For 8 crystals that contain bismuth, the band gap and Debye temperature were calculated with r2SCAN using the unnamed plane-wave code. The results are tabulated below.

| crystal | structure | band gap (eV) | elastic Debye temperature (K) |
|---|---|---|---|
| Y4BiSb3 | Pm-3m | 0.000 | 263.54 |
| YCd4BiO4 | P4/mmm | 0.000 | 248.24 |
| YPdBi | half-Heusler | 0.181 | 245.13 |
| VFeBi | half-Heusler | 0.635 | 239.52 |
| BaCaLi2Bi2 | P-3m1 | 0.588 | 226.35 |
| BaSrLi2Bi2 | P-3m1 | 0.899 | 213.45 |
| AlInBi2 | Amm2 | 0.000 | 181.48 |
| GaCdBiTe | R3m | 0.000 | 177.76 |

Averaged over the 3 crystals that contain yttrium, the band gap was 0.060 eV, against 0.424 eV for the rest. Sorting by the band gap did not bring the Debye temperature into any clear order here. Some of the crystals here exist only on paper, and the calculations did not indicate which of them can be made.